### Band gap and formation energy in a set of crystals of space group Ia-3

For 9 crystals of space group Ia-3, the band gap and formation energy were calculated with r2SCAN, using the unnamed plane-wave code, and the results are collected in the following table.

| crystal | band gap (eV) | formation energy (eV/atom) |
|---|---|---|
| Sc2O3 | 4.44 | -3.87 |
| Gd2O3 | 3.80 | -3.72 |
| La2O3 | 3.88 | -3.68 |
| In2O3 | 1.66 | -1.85 |
| Mg3P2 | 1.97 | -0.82 |
| Be3P2 | 1.22 | -0.31 |
| Zn3P2 | 0.62 | -0.25 |
| Cd3P2 | 0.48 | -0.14 |
| Hg3P2 | 0.00 | 0.20 |

The band gap ranges from 0.00 eV for Hg3P2 to 4.44 eV for Sc2O3. As the formation energy increases, the band gap mostly decreases. La2O3 and Gd2O3 form an exception: with formation energy values of -3.68 eV/atom and -3.72 eV/atom, the band gap of La2O3 (3.88 eV) is larger than that of Gd2O3 (3.80 eV). Of the crystals in the table, 4 contain oxygen. Their mean band gap is 3.44 eV, and that of the others 0.86 eV.